**Computed mean nearest-neighbour distance and density of states near the Fermi level for films that contain molybdenum**

This table brings together 9 films that contain molybdenum and reports their mean nearest-neighbour distance and density of states near the Fermi level, which we compute with PBE in Quantum ESPRESSO 7.5.

| crystal | crystal structure | film | mean nearest-neighbour distance (Å) | DOS within 0.2 eV of the Fermi level (states/eV per atom) |
|---|---|---|---|---|
| TaW2Mo2(110) | I4/mmm | 6.8 Å | 2.68 | 1.00 |
| Nb2MoCN2(11-20) | P-6m2 | 4.4 Å | 2.09 | 0.79 |
| HfMoN2(11-20) | P-6m2 | 3.6 Å | 2.04 | 0.65 |
| TiMo(100) | Cmmm | 9.5 Å | 2.62 | 1.35 |
| Co2Pt5Mo3(100) | – | 11 Å, Co at the surface | 2.65 | 1.06 |
| MoSi(001) | P2_13 | 4.9 Å | 2.47 | 0.62 |
| MoP4(001) | C2/c | 5.5 Å | 2.23 | 0.39 |
| TiCu2Mo(100) | Pmn2_1 | 8.8 Å | 2.51 | 0.91 |
| RuMoN2(100) | Pnnm | 7.4 Å | 2.01 | 0.55 |

The mean nearest-neighbour distance ranges from 2.01 Å for RuMoN2(100) to 2.68 Å for TaW2Mo2(110). Crystals with a higher density of states near the Fermi level tend to have a larger mean nearest-neighbour distance as well. One exception involves Nb2MoCN2(11-20) and MoSi(001). Although Nb2MoCN2(11-20) has the higher density of states near the Fermi level, with 0.79 states/eV per atom against 0.62 states/eV per atom, its mean nearest-neighbour distance of 2.09 Å is smaller than that of MoSi(001), 2.47 Å.